# Crystals of two elements: minimum direct gap and volume per atom

The 14 crystals of two elements in the table below were treated with PBE in the unnamed code, and their calculated minimum direct gap and volume per atom are listed. It should be borne in mind that the mean atomic mass is determined by the formula and not by the calculations.

\begin{tabular}{lrrrr}
\hline
crystal & structure & mean atomic mass (u) & minimum direct gap (eV) & volume per atom (Å³) \\
\hline
CsBi & P2\_1/c & 170.94 & 0.31 & 52.853 \\
TlI & rock salt & 165.64 & 2.21 & 45.230 \\
GeI2 & rutile & 108.81 & 1.57 & 38.350 \\
InP & zinc blende & 72.90 & 0.44 & 26.452 \\
Ta2O5 & C2/m & 63.13 & 3.40 & 18.515 \\
SnO2 & P4\_2/mnm & 50.24 & 0.68 & 12.577 \\
Mg3As2 & Pn-3m & 44.55 & 0.64 & 24.023 \\
SrF2 & fluorite & 41.87 & 6.89 & 16.744 \\
Ga2O3 & C2/m & 37.49 & 2.03 & 10.965 \\
GeO2 & P6\_222 & 34.88 & 3.04 & 16.861 \\
Si7Ge & Pmm2 & 33.65 & 0.70 & 20.809 \\
Na2O & Pnma & 20.66 & 1.78 & 13.700 \\
Al2O3 & P6\_1 & 20.39 & 4.38 & 12.462 \\
Li2S & antifluorite & 15.31 & 4.25 & 15.479 \\
\hline
\end{tabular}

In general, the volume per atom tends to be larger where the mean atomic mass is higher. SnO2 and Si7Ge depart from this pattern: with 50.24 u against 33.65 u, SnO2 has the higher mean atomic mass, yet its volume per atom of 12.577 Å³ is smaller than the 20.809 Å³ found for Si7Ge. The same holds for Ga2O3 relative to Li2S. Although the mean atomic mass of Ga2O3 (37.49 u) is higher than that of Li2S (15.31 u), the volume per atom of Ga2O3 (10.965 Å³) is smaller than that of Li2S (15.479 Å³).